Below are 16 crystals of space group Imm2 with their band gap, density of states near the Fermi level and formation energy, all computed with r2SCAN using VASP 6.6.1.

| crystal | band gap (eV) | DOS within 0.2 eV of the Fermi level (states/eV per atom) | formation energy (eV/atom) |
|---|---|---|---|
| Si2GeSn2 | 0.000 | 0.04 | 0.14 |
| GeSn2Pb2 | 0.000 | 0.18 | 0.15 |
| Zr2NbCN2 | 0.000 | 0.31 | -1.50 |
| ScSbTe2Se | 0.000 | 0.64 | -0.57 |
| Zr2TaNb2N5 | 0.000 | 0.38 | -1.46 |
| Hf2SeS | 0.000 | 0.06 | -1.50 |
| HfTiW2Mo2 | 0.000 | 0.45 | -0.07 |
| Ge9Sn | 0.000 | 0.01 | 0.02 |
| IrRu3 | 0.000 | 0.78 | -0.04 |
| GeSn | 0.000 | 0.06 | 0.06 |
| RuRe3 | 0.000 | 0.67 | -0.06 |
| SiGe5Sn4 | 0.000 | 0.05 | 0.08 |
| KLaAs | 0.000 | 0.49 | -0.76 |
| AlIn2SbN2 | 0.000 | 0.17 | -0.13 |
| SbAsTe2Se | 0.000 | 0.50 | 0.10 |
| Nb2AsP | 0.000 | 0.16 | -0.94 |

A plot of formation energy against density of states near the Fermi level for these crystals would show scatter rather than a trend. The 3 crystals that contain niobium have a mean formation energy of -1.30 eV/atom, the others one of -0.20 eV/atom.

Whether each of these crystals can actually be made is not settled by such calculations, and some are purely hypothetical.